Calculated density and band gap for crystals of three elements

For 9 crystals of three elements, the table gives the density and band gap as calculated with PBE+U. The calculations were run in SIESTA.

| crystal | density (g/cm³) | band gap (eV) |
|---|---|---|
| PbTiO3 (Amm2) | 7.8 | 2.13 |
| TaAlO4 (P-4m2) | 7.5 | 2.97 |
| HfSnO4 (P2/c) | 6.9 | 2.78 |
| TiRuO3 (R3c) | 6.2 | 0.59 |
| InCuO2 (R-3m) | 6.0 | 0.24 |
| LaCuO2 (R-3m) | 5.2 | 3.03 |
| CdSeO4 (Cmcm) | 4.8 | 1.40 |
| YVO4 (I4_1/a) | 4.6 | 2.90 |
| CaTiO3 (Imma) | 3.9 | 2.55 |

The band gap ranges from 0.24 eV for InCuO2 to 3.03 eV for LaCuO2. The density does not follow the band gap in any obvious pattern here.